# Table of mean nearest-neighbour distance, minimum direct gap and formation energy for crystals of space group Pnma

We calculated the mean nearest-neighbour distance, minimum direct gap and formation energy of 9 crystals of space group Pnma. The method was PBE, and the program was VASP 6.6.1. The calculations do not give the mean atomic mass. We obtain it from the formula.

| crystal | mean nearest-neighbour distance (Å) | mean atomic mass (u) | minimum direct gap (eV) | formation energy (eV/atom) |
|---|---|---|---|---|
| SnS | 2.65 | 75 | 1.11 | -0.4445 |
| Cs3ClO | 3.00 | 90 | 1.60 | -1.3982 |
| TiSO5 | 1.57 | 23 | 2.17 | -2.0668 |
| AlHO2 | 1.39 | 15 | 5.58 | -2.3032 |
| LuInO3 | 2.15 | 68 | 2.47 | -2.5517 |
| YHO2 | 1.50 | 30 | 4.79 | -2.6618 |
| Al2O3 | 1.88 | 20 | 4.32 | -2.7418 |
| BeAl2O4 | 1.70 | 18 | 6.11 | -2.9657 |
| BaF2 | 2.67 | 58 | 6.82 | -3.8283 |

Crystals with a higher formation energy mostly have a smaller minimum direct gap. There are exceptions. Among the departures from this tendency is AlHO2. Its formation energy of -2.3032 eV/atom exceeds the -2.7418 eV/atom of Al2O3, whereas its minimum direct gap (5.58 eV) is larger than the 4.32 eV found for Al2O3. Split the table in two. The 3 crystals that contain aluminium have a mean minimum direct gap of 5.34 eV. The remaining ones average 3.16 eV. BaF2 has the largest minimum direct gap in the table, 6.82 eV. SnS has the smallest, 1.11 eV.